**Data brief: band gap and formation energy of crystals of space group I-42m**

Calculated values of band gap and formation energy are given for 17 crystals of space group I-42m. The calculations used LDA in CP2K 2026.2. Mean atomic masses are given for reference and follow from the formulae.

```
crystal	mean atomic mass (u)	band gap (eV)	formation energy (eV/atom)
Al2GaInN4	36.82	2.091	-1.1001
YTi2AgO6	38.85	1.297	-3.0009
TiAl2PbO6	40.50	0.819	-2.6811
Zr3SnO8	43.36	4.047	-3.3125
Al2GaInP4	45.30	1.520	-0.4765
KAg2AsO4	49.22	0.000	-1.1076
AlCd2AgO4	52.96	0.000	-1.5661
GaIn3S4	67.80	0.000	-0.5855
Al4GeSb2Te	68.96	0.968	-0.1977
AlGa2InAs4	72.62	0.493	-0.3329
MgAg2SiSe4	73.00	0.586	-0.4404
GaIn3Se4	91.26	0.000	-0.4388
NaAg2SbTe4	108.86	0.000	-0.1020
GaIn3Te4	115.57	0.000	-0.2705
RbAg2SbTe4	116.67	0.000	-0.1310
Cu2HgSnTe4	119.60	0.000	-0.1086
Hg4TeS3	128.27	0.000	-0.2274
```

The mean atomic mass and the formation energy broadly move together: crystals with a higher mean atomic mass generally have a higher formation energy. For Hg4TeS3 and NaAg2SbTe4 the order is different: Hg4TeS3 has the higher mean atomic mass (128.27 u versus 108.86 u), while its formation energy (-0.2274 eV/atom) is lower than that of NaAg2SbTe4 (-0.1020 eV/atom). Moving one element down its group gives GaIn3S4 -0.5855 eV/atom, GaIn3Se4 -0.4388 eV/atom, GaIn3Te4 -0.2705 eV/atom, and the formation energy increases at each step.